# Results for films that contain niobium: work function and density of states near the Fermi level

The following table gives the work function and density of states near the Fermi level of 11 films that contain niobium. Every value in it was calculated with LDA in SIESTA 5.4.2. The crystal structures had been relaxed beforehand with a different method, PBE.

```
crystal         crystal structure                    film  work function (eV)  DOS within 0.2 eV of the Fermi level (states/eV per atom)
TiNbN2(001)              I4_1/amd                   8.7 Å                3.24                                                      0.504
Nb2C(11-20)             CdI2 type                   7.8 Å                3.24                                                      0.638
NbC(10-10)               P6_3/mmc                   6.4 Å                4.05                                                      0.609
Nb2CO(11-20)                P-6m2                   6.0 Å                3.87                                                      0.719
NbSn2(010)                   Fddd                   9.9 Å                4.02                                                      0.679
NbO2(100)                    C2/m                   6.2 Å                3.11                                                      0.508
NbWMo(100)                   Fmm2                   6.4 Å                3.58                                                      1.421
NbN(10-10)              NiAs type                   5.2 Å                3.23                                                      0.762
TiNbC2(10-10)                R-3m                   5.4 Å                3.99                                                      0.623
TaNb3O8(010)                 Cmmm                   3.5 Å                5.68                                                      0.613
ZrNb2N3(10-10)                  –  8 Å, Zr at the surface                3.03                                                      0.429
```

Knowing the work function of a crystal in this table tells us little about its density of states near the Fermi level. At one end of the range in density of states near the Fermi level stands NbWMo(100) with 1.421 states/eV per atom, at the other ZrNb2N3(10-10) with 0.429 states/eV per atom.